What you see in the table are the gap between filled and empty levels and maximum atomic spin moment of 9 point defects in crystals that contain oxygen, calculated with MVS using VASP 6.6.1. One thing to keep in mind is that the structures were relaxed with r2SCAN before these calculations were done.

| crystal | crystal structure | defect | gap between filled and empty levels (eV) | max. spin moment of an atom (μB) |
|---|---|---|---|---|
| MoO3 | P2_1/c | P-doped, cell of 32 atoms | 0.5 | 0.5 |
| YCuO2 | R-3m | Ti-doped, cell of 28 atoms | 0.3 | 0.8 |
| Zr3TiO8 | I-42m | Bi-doped, cell of 24 atoms | 0.2 | 0.2 |
| LiNbO3 | R-3 | Hg-doped, cell of 40 atoms | 0.1 | 0.3 |
| Li2O | antifluorite | 6.25% Cd | 0.0 | 0.2 |
| ZnO | zinc blende | As-doped, cell of 32 atoms | 0.0 | 0.3 |
| Mg4NiO5 | C2/m | Ga-doped, cell of 50 atoms | 0.0 | 1.5 |
| PbTiO3 | P4mm | Rh-doped, cell of 40 atoms | 0.0 | 0.7 |
| GaInO3 | P6_3/mmc | Hg-doped, cell of 40 atoms | 0.0 | 0.2 |

In this table there is no clear connection between the maximum atomic spin moment and the gap between filled and empty levels.